## Crystals of space group C2: mean nearest-neighbour distance and bulk modulus

Using UPET and PET-OMat-S, the mean nearest-neighbour distance and bulk modulus were calculated for 13 crystals of space group C2. The results are tabulated below.

| crystal | mean nearest-neighbour distance (Å) | bulk modulus (GPa) |
|---|---|---|
| AlGa2In5Te8 | 2.83 | 18.8 |
| ZnHg2Te3 | 2.71 | 15.6 |
| AlIn3Cu2Au2Te8 | 2.68 | 43.6 |
| Si2Ge3Sn6Pb | 2.67 | 42.4 |
| Cs3RbGa4S8 | 2.65 | 13.4 |
| Ta4As3P | 2.58 | 181.0 |
| ZrHf7Si8 | 2.58 | 148.3 |
| VCo3NiMo | 2.51 | 210.5 |
| In2Cu2TeS3 | 2.41 | 57.3 |
| Ga2In4As5N | 2.41 | 58.3 |
| Hf2Nb4B4C | 2.26 | 196.4 |
| Hf2Nb4C5 | 2.18 | 221.6 |
| SiO2 | 1.63 | 53.7 |

The bulk moduli and mean nearest-neighbour distances broadly run against each other: where the bulk modulus is higher, the mean nearest-neighbour distance is mostly smaller. One departure concerns VCo3NiMo and SiO2. The bulk modulus is 210.5 GPa for VCo3NiMo and 53.7 GPa for SiO2, while the mean nearest-neighbour distance is 2.51 Å and 1.63 Å respectively, so the mean nearest-neighbour distance of VCo3NiMo is larger despite the higher bulk modulus. A further exception is Ta4As3P compared with In2Cu2TeS3: the bulk modulus of Ta4As3P is higher (181.0 GPa against 57.3 GPa), yet its mean nearest-neighbour distance is larger (2.58 Å against 2.41 Å). The mean nearest-neighbour distance is largest for AlGa2In5Te8 and smallest for SiO2, with values of 2.83 Å and 1.63 Å respectively.